### Table of band gaps: crystals that contain scandium

For this sheet I ran PBE calculations in Quantum ESPRESSO on 17 crystals that contain scandium. The table gives the resulting band gaps. All structures were first relaxed with PBEsol, and I used them as they were. The column of mean atomic mass needs no calculation, since the formula determines it. Some of these crystals exist only on paper, and calculations like mine do not show which of them can be made.

```
crystal,structure,mean atomic mass (u),band gap (eV)
Sc2GeTe2SeS,Imm2,76,0.0
Y2Sc5N7,R-3m,36,0.0
ScAg2,I4/mmm,87,0.0
ScCrMo2,P2/m,72,0.0
La2Sc2Si3,P-6m2,65,0.0
YSc4N5,Immm,34,0.0
LaScGe,I4/mmm,85,0.0
YScGaInN4,P2/m,47,0.2
Sc3GaIn3N7,R3m,46,0.6
Y2Sc2GaN5,Cm,41,0.7
ScAlGaInN4,P2/m,39,0.9
Sc3AlN4,P-6m2,27,1.0
Sc2Al2InN5,Imm2,33,1.4
ScAlInN3,C2/m,38,1.9
ScGaIn2O6,P-6m2,44,2.0
RbScTiO4,I4mm,35,2.1
Sc4Al3GaO12,R3,26,4.4
```

The mean atomic mass and the band gap tend to move in opposite directions: where the mean atomic mass is higher, the band gap is mostly smaller. I note an exception in ScGaIn2O6 and YSc4N5: ScGaIn2O6 has the higher mean atomic mass (44 u, against 34 u for YSc4N5), while its band gap of 2.0 eV is larger than the 0.0 eV of YSc4N5.